Crystals of space group Amm2 that contain germanium: calculated density and mean nearest-neighbour distance

The table below lists the density and mean nearest-neighbour distance of 7 crystals of space group Amm2 that contain germanium, calculated with r2SCAN in GPAW 26.7.0. The values of the mean atomic mass derive from the formula of each crystal, not from the calculations.

| crystal | density (g/cm³) | mean nearest-neighbour distance (Å) | mean atomic mass (u) |
|---|---|---|---|
| V2Mo2Si5Ge3 | 6.579 | 2.587 | 54.34 |
| LiNi3Cu3Ge | 8.180 | 2.483 | 55.79 |
| Si3Ge5 | 4.027 | 2.407 | 55.93 |
| Nb2Mo2Si5Ge3 | 6.964 | 2.661 | 61.34 |
| Ta2Mo2Si5Ge3 | 8.642 | 2.658 | 76.01 |
| Ti2TaPd3Ge3 | 9.602 | 2.551 | 90.43 |
| WSiGe | 11.037 | 2.618 | 94.85 |

- There is a tendency for the mean atomic mass to increase along with the density: crystals with a higher density mostly have a higher mean atomic mass.
- An exception is V2Mo2Si5Ge3: its density (6.579 g/cm³) is higher than that of Si3Ge5 (4.027 g/cm³), yet its mean atomic mass (54.34 u) is lower than that of Si3Ge5 (55.93 u).
- Density equals the mean atomic mass divided by the volume per atom. For Si3Ge5, the heavier atoms are outweighed by a volume per atom of 23.1 Å³, compared with 13.7 Å³ for V2Mo2Si5Ge3, and Si3Ge5 is therefore the less dense crystal.
- Replacing one element by the next member of its group raises the density each time: V2Mo2Si5Ge3 6.579 g/cm³, Nb2Mo2Si5Ge3 6.964 g/cm³, Ta2Mo2Si5Ge3 8.642 g/cm³.

The present calculations give no indication of whether every crystal considered can be synthesised. Some exist only as hypothetical structures.